Here we compare 18 crystals of space group P2_1/c in terms of their band gaps. The values were computed with GLLB-SC, using GPAW 26.7.0. All structures were first relaxed with r2SCAN and then used as they were. The mean atomic mass is included for reference. It comes from the formula, not from the calculations.

```
crystal    mean atomic mass (u)  band gap (eV)
GeSe2O6                    36.3           6.43
CaMgTe4                    95.8           2.45
BaSnS2                     80.0           2.99
SnSiO4                     35.1           4.48
HfO2                       70.2           7.04
NbSbO4                     46.4           3.66
LiBO2                      12.4           9.75
HfSnO4                     60.2           5.13
ZrO2                       41.1           6.65
ScOF                       26.7           7.72
Ba2Sb2O5                   66.5           3.21
TaNO                       70.3           3.57
K6Si2O7                    26.9           7.92
HgP4                       64.9           1.20
NaCO2                      16.7           5.68
Ca2ZrSnS6                  48.2           1.72
KAuCl4                     63.0           2.67
LiCO2                      12.7           5.50
```

The band gap is largest for LiBO2 (9.75 eV) and smallest for HgP4 (1.20 eV). Crystals with a larger band gap mostly show a lower mean atomic mass, even if a few do not follow this pattern. The tendency breaks down for HfO2 and SnSiO4: HfO2 has the larger band gap of the two (7.04 eV against 4.48 eV), yet its mean atomic mass (70.2 u) is higher than that of SnSiO4 (35.1 u). The 13 crystals that contain oxygen have a mean band gap of 5.90 eV, the others one of 2.21 eV.